The table below lists the band gaps of 12 crystals that contain hafnium, as calculated with HSE06 in VASP. All structures were relaxed beforehand with PBE, and these geometries were kept for the present calculations. The mean atomic mass listed for each crystal is fixed by its formula rather than computed.

| crystal | structure | band gap (eV) | mean atomic mass (u) |
|---|---|---|---|
| MgSc6HfO12 | C2 | 5.4 | 33 |
| Zr2HfTiO8 | P-1 | 4.0 | 45 |
| HfTiO4 | I-4m2 | 3.7 | 48 |
| KLaHfTiO6 | F-43m | 3.8 | 50 |
| HfNb2O6 | C222 | 0.0 | 51 |
| BaSrHfTiO6 | Amm2 | 4.3 | 55 |
| ZrHfO4 | I4_1/a | 5.9 | 56 |
| Sr2HfSnO6 | Fm-3m | 5.5 | 57 |
| La2Hf2O7 | Fd-3m | 5.9 | 68 |
| Ba2HfO4 | I4/mmm | 4.9 | 74 |
| ZrHfN2 | P-6m2 | 0.0 | 74 |
| ZrHf3N4 | Pm-3m | 0.0 | 85 |

The band gaps and mean atomic masses in the table show no consistent connection. Whether each of these crystals can be synthesised is not established by such calculations. Some are known only as hypothetical structures.